# Calculated values of densities of states near the Fermi level across crystals of space group P6_222

For 8 crystals of space group P6_222, the densities of states near the Fermi level were calculated with r2SCAN using VASP 6.6.1, and the results are collected in the table below. The geometries used here were obtained from an earlier relaxation with PBEsol. The calculations do not produce the mean atomic mass, which is determined by the formula of each crystal.

\begin{tabular}{lrr}
\hline
crystal & mean atomic mass (u) & DOS within 0.2 eV of the Fermi level (states/eV per atom) \\
\hline
CrC2 & 25.3 & 0.493 \\
TaGe2 & 108.7 & 0.358 \\
TaSi2 & 79.0 & 0.338 \\
CrPb2 & 155.5 & 0.501 \\
VSi2 & 35.7 & 0.550 \\
VGe2 & 65.4 & 0.601 \\
TiSi2 & 34.7 & 0.377 \\
TaAl2 & 78.3 & 0.597 \\
\hline
\end{tabular}

The density of states near the Fermi level ranges from 0.338 states/eV per atom for TaSi2 to 0.601 states/eV per atom for VGe2. Sorting by mean atomic mass does not bring the density of states near the Fermi level into any recognisable order. For TaSi2, the mean atomic mass is 79.0 u and the density of states near the Fermi level 0.338 states/eV per atom. For TaAl2, the figures are 78.3 u and 0.597 states/eV per atom, so a similar mean atomic mass comes with a clearly different density of states near the Fermi level.